### Table of net spin moments per atom for crystals of four elements

The table lists the net spin moments per atom of 11 crystals of four elements, calculated with r2SCAN in VASP. Prior to these calculations, the structures were relaxed with PBE+U. Unlike the other columns, the mean atomic mass was derived from the chemical formula rather than from the calculations.

| crystal | mean atomic mass (u) | net moment per atom (μB) |
|---|---|---|
| Cs2Na4Ni2O5 (P4_2/mnm) | 43 | 0.000 |
| Cs2Cr2Al2O7 (Imm2) | 41 | 0.307 |
| Ba2MgCr3O9 (Fmm2) | 40 | 0.400 |
| BaMn4Fe3O12 (Im-3) | 36 | 0.000 |
| Mn2FeMoO6 (P1) | 36 | 0.400 |
| LiLaMn2F8 (I422) | 34 | 0.000 |
| V3CdNiO10 (C2/m) | 32 | 0.067 |
| V4MnFeO12 (C2) | 28 | 0.500 |
| Na4Cr3CoO8 (P2/m) | 27 | 0.188 |
| Li3MnFe2O6 (C2/m) | 24 | 0.000 |
| LiCrOF3 (P2_1) | 22 | 0.333 |

A mean net spin moment per atom of 0.307 μB was found for the 4 crystals that contain chromium, against 0.138 μB for the others. The mean atomic mass and the net spin moment per atom did not show any consistent trend with respect to each other in this set.